The table lists the band gaps of 10 crystals of space group R-3m that contain potassium, calculated with PBE in ABINIT. Unlike the other columns, the mean atomic mass is not calculated but taken from the formula.

```
crystal    mean atomic mass (u)  band gap (eV)
K2BrCl                       48           4.47
KYO2                         40           4.03
KYS2                         48           2.35
KLuS2                        70           2.35
K6CrIrF12                    35           2.32
K6CrRhF12                    31           1.85
K2TaNbO6                     45           1.77
K4ZnP2                       41           0.96
K5AuSb2                      79           0.84
K                            39           0.00
```

For the band gap, the extremes are K2BrCl at 4.47 eV and K at 0.00 eV. Sorting by mean atomic mass does not bring the band gap into any recognisable order for this set.

These results say nothing about whether every crystal listed can actually be made. Some are known only on paper.